# Calculated change in volume per atom and distance to the site's neighbours for point defects in crystals that contain palladium

For 13 point defects in crystals that contain palladium, the change in volume per atom and distance to the site's neighbours were calculated with CHGNet 0.3.0, using the chgnet package. The results are given in the following table.

| crystal | crystal structure | defect | change in volume (%) | mean distance to neighbours (Å) |
|---|---|---|---|---|
| Pd | fcc | 12.5% Re | -1.80 | 2.7785 |
| MnFeNi4Pd2 | P4/mmm | 12.5% Cu, +0.5% biaxial strain in the (001) plane | -1.03 | 2.5402 |
| PdPt4 | C2/m | 3.57% Ni, +0.5% biaxial strain in the (001) plane | -0.67 | 2.7564 |
| Co2PdSi6 | P-3m1 | Mo-doped, cell of 36 atoms | -0.30 | 2.5615 |
| LuInPd | P-62m | 16.7% Sn | -0.20 | 2.7842 |
| NiPdSi2 | Pmm2 | 6.25% C | 0.18 | 2.5923 |
| PdPb2 | I4/mcm | 25% Pt | 0.25 | 2.9923 |
| LaAl3Pd2 | P6/mmm | 5.56% In | 1.21 | 2.8858 |
| CeMgPd | P-62m | 11.1% Sr | 1.45 | 3.3400 |
| PdPt3 | Cu3Au type | 25% Cd | 1.59 | 2.8508 |
| CuPd | CsCl type | 12.5% Pt | 1.96 | 2.6848 |
| SrPdAs | P6_3/mmc | Cd-doped, cell of 24 atoms | 2.03 | 2.6519 |
| Ni3Pd | Cu3Au type | 16.7% Au | 9.23 | 2.6485 |

Within this set, the distance to the site's neighbours gives no clear indication of the change in volume per atom. The change in volume per atom ranges from -1.80 % for Pd with 12.5% Re to 9.23 % for Ni3Pd with 16.7% Au. Cd-doped SrPdAs and Ni3Pd with 16.7% Au have nearly the same distance to the site's neighbours (2.6519 Å and 2.6485 Å) but clearly different values of change in volume per atom (2.03 % and 9.23 %).